# A table of effective hole mass, Young's modulus and effective electron mass for crystals with the zinc-blende structure

Here we look at 14 crystals with the zinc-blende structure. For each of them the table gives the effective hole mass, Young's modulus and effective electron mass, calculated with PBE in CP2K.

```
crystal,hole mass (mₑ),Young's modulus (GPa),electron mass (mₑ)
CuBr,0.42,33,0.122
SiC,0.50,444,0.283
BN,0.52,849,0.384
ZnSe,0.21,70,0.088
SiGe,0.14,134,0.265
ZnS,0.36,85,0.164
AlAs,0.23,101,0.330
AlN,0.66,300,0.374
InP,0.08,79,0.032
CuCl,0.76,29,0.204
GaN,0.31,252,0.135
SnC,0.23,209,0.291
ZnO,0.34,107,0.116
ZnTe,0.17,58,0.073
```

If we compare the Young's modulus with the effective electron mass, we see a general tendency for a higher Young's modulus to come with a larger effective electron mass. We should not read too much into this tendency. For InP the Young's modulus is 79 GPa and for CuCl it is 29 GPa, so InP has the higher Young's modulus. Its effective electron mass, however, is smaller, at 0.032 mₑ against 0.204 mₑ. The same kind of exception appears for GaN and AlAs. Although the Young's modulus of GaN (252 GPa) is higher than that of AlAs (101 GPa), the effective electron mass of GaN (0.135 mₑ) is smaller than that of AlAs (0.330 mₑ). The Young's modulus ranges from 29 GPa for CuCl to 849 GPa for BN.